### Computed density of states near the Fermi level and surface energy for films with (100) faces

Listed below are 20 films with (100) faces together with their density of states near the Fermi level and surface energy, as calculated with PBEsol using the unnamed code.

\begin{tabular}{lrrrr}
\hline
crystal & crystal structure & film & DOS within 0.2 eV of the Fermi level (states/eV per atom) & surface energy (J/m²) \\
\hline
CrNi3(100) & I4/mmm & 6.9 Å & 1.27 & 2.9 \\
LiSc(100) & P4/nmm & 4.8 Å & 1.20 & 0.9 \\
KNi2Se2(100) & I4/mmm & 5.8 Å & 1.15 & 0.5 \\
NiPdGe(100) & Pmn2\_1 & 3.9 Å & 0.94 & 1.6 \\
VCoB2(100) & I-4m2 & 4.4 Å & 0.90 & 4.1 \\
Ti2MoGe2(100) & P4/mbm & 13.2 Å & 0.71 & 2.4 \\
CaMnBi2(100) & P4/nmm & 6.8 Å & 0.69 & 0.7 \\
TiSiGe(100) & C2/c & 6.4 Å & 0.64 & 1.8 \\
NbWO4(100) & Cmmm & 3.5 Å & 0.60 & 1.5 \\
HfTiB2(100) & Pmn2\_1 & 7.8 Å & 0.57 & 3.2 \\
Nb2Te3(100) & C2/m & 18.6 Å & 0.57 & 0.2 \\
ZrCoBC(100) & P4/nmm & 8.4 Å & 0.53 & 3.1 \\
HfTiSi3Ge(100) & C2 & 8.6 Å & 0.46 & 1.8 \\
TaMoO4(100) & Cmmm & 10.4 Å & 0.45 & 1.1 \\
LaCuAuGe2(100) & I-4m2 & 10.7 Å & 0.42 & 1.3 \\
AuSn2Sb2(100) & Aea2 & 13.1 Å & 0.36 & 0.3 \\
NiSi(100) & Pmmn & 17.7 Å & 0.30 & 1.8 \\
Cu2AgSn(100) & Pmn2\_1 & 8.9 Å & 0.30 & 0.9 \\
AlCu(100) & C2/m & 13.7 Å & 0.27 & 1.6 \\
Si2GeSnC2(100) & Imm2 & 7.8 Å & 0.16 & 1.7 \\
\hline
\end{tabular}

Of all entries, CrNi3(100) shows the highest density of states near the Fermi level and Si2GeSnC2(100) the lowest, with values of 1.27 states/eV per atom and 0.16 states/eV per atom. No clear trend connects the density of states near the Fermi level with the surface energy among these crystals.